# Densities of states near the Fermi level of crystals of two elements

For 10 crystals of two elements, we collect here the densities of states near the Fermi level as obtained from WC calculations carried out in SIESTA. The geometries were taken from an earlier relaxation with PBEsol. The mean atomic mass simply reflects the formula of each crystal and is not a calculated result.

| crystal | DOS within 0.2 eV of the Fermi level (states/eV per atom) | mean atomic mass (u) |
|---|---|---|
| Ni3Pd (R-3m) | 1.613 | 70.6 |
| MnMo (Cmmm) | 0.965 | 75.4 |
| PtGe (P2_13) | 0.306 | 133.9 |
| NiPt (P4/mmm) | 1.480 | 126.9 |
| Si5C3 (R3m) | 0.198 | 22.1 |
| YNi5 (P6/mmm) | 1.200 | 63.7 |
| AlCo (P2_13) | 0.820 | 43.0 |
| Al3Fe2 (I4/mmm) | 0.840 | 38.5 |
| InAu2 (I4/mcm) | 0.277 | 169.6 |
| Co3Pd (R-3m) | 1.104 | 70.8 |

There is no evident connection here between the density of states near the Fermi level and the mean atomic mass. At one end of the range stands Ni3Pd, with a density of states near the Fermi level of 1.613 states/eV per atom, and at the other Si5C3, with 0.198 states/eV per atom.